This table gives degree of spin polarisation near the Fermi level, density of states near the Fermi level and maximum atomic spin moment for 9 crystals that contain germanium. They were computed in VASP at the r2SCAN level. All calculations use crystal structures relaxed previously with PBE. The mean atomic mass is taken from the formula rather than from the calculations.

| crystal | degree of spin polarisation (%) | DOS within 0.2 eV of the Fermi level (states/eV per atom) | mean atomic mass (u) | max. spin moment of an atom (μB) |
|---|---|---|---|---|
| MnCoNiGe (F-43m) | 27.22 | 0.261 | 61 | 3.7 |
| Hf3Co3Si2Ge (P-62m) | 9.29 | 0.487 | 93 | 0.6 |
| MnPtGe (P6_3/mmc) | 16.17 | 0.437 | 108 | 4.0 |
| Ti3Co3Si2Ge (P-6) | 11.57 | 0.616 | 50 | 0.4 |
| GaFe3Mo3Ge (Pm) | 6.49 | 0.493 | 75 | 2.7 |
| Mn3CrGe4 (R3) | 35.94 | 0.436 | 63 | 2.8 |
| AlCo4Ge (P-6m2) | 66.48 | 0.885 | 56 | 1.8 |
| Ru2Ge3 (I4/mmm) | 30.74 | 0.397 | 84 | 0.7 |
| Co2Pt4Ge3 (Amm2) | 50.59 | 0.336 | 124 | 1.4 |

The degree of spin polarisation near the Fermi level and the density of states near the Fermi level show no clear relation in this table. The degree of spin polarisation near the Fermi level is highest for AlCo4Ge (66.48 %) and lowest for GaFe3Mo3Ge (6.49 %).